# Results for crystals that contain gallium: volume per atom, longitudinal speed of sound, elastic constant C44 and elastic constant C13

This table holds calculated volume per atom, longitudinal speed of sound, elastic constant C44 and elastic constant C13 for 12 crystals that contain gallium. The method was PET-OMAD-S, run in UPET.

| crystal | structure | volume per atom (Å³) | longitudinal speed of sound (km/s) | C44 (GPa) | C13 (GPa) |
|---|---|---|---|---|---|
| Al2GaIn3As6 | P3m1 | 25.506 | 4.43 | 25 | 33.18 |
| LiGaS2 | P-3m1 | 16.198 | 5.65 | 25 | 19.64 |
| GaB2SbAs2 | P3m1 | 17.950 | 5.44 | 52 | 44.19 |
| Ga5AsP2N2 | R3m | 16.849 | 5.64 | 44 | 52.93 |
| GaPt6Pb | P4/mmm | 15.806 | 3.72 | 60 | 162.10 |
| AlGa3InAs5 | R3m | 23.855 | 4.56 | 29 | 32.55 |
| Ga2S3 | R-3c | 17.994 | 5.45 | 18 | 54.27 |
| AlGa2InP4 | P-42m | 21.443 | 5.69 | 51 | 59.23 |
| AlGa3In2N6 | P3m1 | 12.567 | 6.58 | 64 | 93.31 |
| AlGaIn4P6 | P3m1 | 23.671 | 5.13 | 28 | 37.74 |
| Ga3InB2P6 | P-4m2 | 17.624 | 6.39 | 61 | 67.46 |
| Ga2HgTe4 | I-42m | 30.935 | 2.81 | 17 | 23.33 |

The volume per atom tends to fall as the elastic constant C44 rises. It is mostly smaller where the elastic constant C44 is higher. AlGa2InP4 and LiGaS2 break the tendency. With 51 GPa, the elastic constant C44 of AlGa2InP4 is higher than the 25 GPa of LiGaS2. Its volume per atom, 21.443 Å³, is larger than the 16.198 Å³ of LiGaS2. The tendency fails for AlGa3InAs5 and Ga2S3 too. With 29 GPa against 18 GPa, AlGa3InAs5 has the higher elastic constant C44. Its volume per atom, 23.855 Å³, is larger than the 17.994 Å³ found for Ga2S3. Ga2HgTe4 has the largest volume per atom in the table, at 30.935 Å³. AlGa3In2N6 has the smallest, at 12.567 Å³.